Every value in the table below is a calculated one: SIESTA was used with LDA to obtain the maximum gap near the Fermi level and distance to the site's neighbours of 8 point defects in crystals that contain zinc.

```
crystal     crystal structure                                                             defect  max. gap near the Fermi level (eV)  mean distance to neighbours (Å)
MgZnO2                     Cm                    25% Li, −2% biaxial strain in the (10-10) plane                               2.292                             1.94
ZnS               zinc blende                                          N-doped, cell of 32 atoms                               2.281                             1.93
ZnSiN2                    R3m                                                            14.3% B                               1.514                             1.44
ZnTe                 wurtzite                                         Si-doped, cell of 36 atoms                               1.220                             2.36
ZnO                  wurtzite                                         Zr-doped, cell of 36 atoms                               1.115                             1.99
ZnGaInTe4                 I-4                                         Ag-doped, cell of 35 atoms                               0.861                             2.73
CdZnS2                   P3m1                                                              25% I                               0.855                             2.88
Na2MgZnAs2              P-4m2  Ag-doped, −2% biaxial strain in the (001) plane, cell of 24 atoms                               0.488                             2.80
```

The distance to the site's neighbours runs against the maximum gap near the Fermi level here. In most pairs of crystals, the one with the larger maximum gap near the Fermi level has the smaller distance to the site's neighbours. Not every pair follows this pattern. Compare MgZnO2 with 25% Li and ZnSiN2 with 14.3% B: MgZnO2 with 25% Li has the larger maximum gap near the Fermi level, 2.292 eV to 1.514 eV, and still its distance to the site's neighbours, 1.94 Å, is larger than the 1.44 Å of ZnSiN2 with 14.3% B. At one end of the range is MgZnO2 with 25% Li, whose maximum gap near the Fermi level is largest in the table at 2.292 eV, and at the other end is Ag-doped Na2MgZnAs2, whose maximum gap near the Fermi level is smallest, at 0.488 eV.